### Calculated Poisson's ratio and Debye temperature for crystals that contain phosphorus

This table holds calculated values of the Poisson's ratio and Debye temperature for 7 crystals that contain phosphorus. The calculations were done in UPET 0.3.1 at the PET-OMAD-S+D3(BJ) level. The mean atomic mass is simply worked out from the formula, so it is not a result of the calculations.

```
crystal,mean atomic mass (u),Poisson's ratio,elastic Debye temperature (K)
In4As3P (Amm2),89.38,0.31,242.8
In2AsP (P-4m2),83.88,0.31,256.1
GaInAsP (Pmm2),72.61,0.30,289.0
Ga4In4As3P5 (Amm2),69.86,0.29,300.9
AlGaIn2As2P2 (Fmm2),67.27,0.31,298.9
AlGa7In4As6P6 (P1),67.07,0.30,308.2
Al4AsP3 (P-43m),34.47,0.29,459.4
```

There is a general tendency for the Debye temperature to be lower in crystals whose mean atomic mass is higher. An exception appears with Ga4In4As3P5 and AlGaIn2As2P2. The Debye temperature of Ga4In4As3P5 is higher (300.9 K, against 298.9 K for AlGaIn2As2P2), even though Ga4In4As3P5 has the higher mean atomic mass (69.86 u, against 67.27 u). Averaged over the 3 crystals that contain aluminium, the Debye temperature is 355.5 K, compared with 272.2 K for the remaining crystals. Al4AsP3 has the highest Debye temperature of the table, 459.4 K. At the other end is In4As3P, with 242.8 K.